### Crystals that contain iridium: mean nearest-neighbour distance and density

In the following table, 13 crystals that contain iridium are compared by their mean nearest-neighbour distance and density. These values come from calculations with CHGNet 0.3.0 in the chgnet package. It should be said that the mean atomic mass is taken from the formula and not from the calculations.

| crystal | mean nearest-neighbour distance (Å) | mean atomic mass (u) | density (g/cm³) |
|---|---|---|---|
| LiIr (WC type) | 2.6674 | 99.58 | 12.14 |
| Al4Ir2Ru2Mo (P3m1) | 2.4867 | 87.83 | 8.40 |
| Ba2TaIrO6 (P4/mmm) | 2.1767 | 74.38 | 8.78 |
| MnIrSb (half-Heusler) | 2.6651 | 122.97 | 10.51 |
| TaIr3 (Cu3Au type) | 2.7772 | 189.40 | 20.76 |
| TiIrO4 (Cmmm) | 1.9958 | 50.68 | 7.65 |
| LuIr2Si2 (I4/mmm) | 2.5299 | 123.12 | 12.55 |
| Sr3LiIrO6 (R-3c) | 2.1632 | 50.73 | 6.02 |
| IrRu (R-3m) | 2.7188 | 146.64 | 17.10 |
| Ir3Mo (P6_3/mmc) | 2.7219 | 168.15 | 19.00 |
| IrRu3 (Imm2) | 2.6519 | 123.86 | 14.60 |
| PtIrSiGe (P2_1/m) | 2.4682 | 122.00 | 12.72 |
| Na2IrO3 (C2/m) | 2.1433 | 47.70 | 6.81 |

The largest mean nearest-neighbour distance is found for TaIr3 and the smallest for TiIrO4, with values of 2.7772 Å and 1.9958 Å. The mean nearest-neighbour distance and the mean atomic mass seem to follow each other: in most cases, a crystal with a larger mean nearest-neighbour distance also has a higher mean atomic mass. LiIr departs from this tendency: its mean nearest-neighbour distance is larger than that of LuIr2Si2 (2.6674 Å against 2.5299 Å), yet its mean atomic mass is lower (99.58 u against 123.12 u).